Crystals of space group P-4m2: volume per atom and density

For 14 crystals of space group P-4m2, we calculated volume per atom and density with PBE, using VASP. The results are given in the following table. The mean atomic mass listed in the table is not a calculated result. It follows directly from the chemical formula.

```
crystal	volume per atom (Å³)	mean atomic mass (u)	density (g/cm³)
Ga3BSb4	26.8	88.4	5.5
B2BiSb	19.6	88.1	7.5
W2C3	10.4	80.7	12.9
GaCuSe2	22.7	72.8	5.3
ZnGeAs2	23.6	72.0	5.1
TlPO2	15.8	66.8	7.0
Zn2CdSeS2	29.0	64.4	3.7
Mg5CdSe6	27.4	59.0	3.6
ZnBe3Se4	19.1	51.0	4.4
Rb2ZrH4	21.7	38.0	2.9
CaCuH2	11.5	26.4	3.8
BP2	14.1	24.3	2.9
CaLi2O2	14.9	17.2	1.9
B3N2Cl	7.9	16.0	3.4
```

There is a general tendency for the density to be higher in crystals whose mean atomic mass is higher. Not every pair follows the rule. For Ga3BSb4 the mean atomic mass is 88.4 u and for W2C3 it is 80.7 u, yet the density of Ga3BSb4 (5.5 g/cm³) is lower than that of W2C3 (12.9 g/cm³). Since density equals mean atomic mass over volume per atom, Ga3BSb4 can be less dense than W2C3 despite its heavier atoms. This is the case here, because each atom of Ga3BSb4 occupies 26.8 Å³ against 10.4 Å³ for W2C3.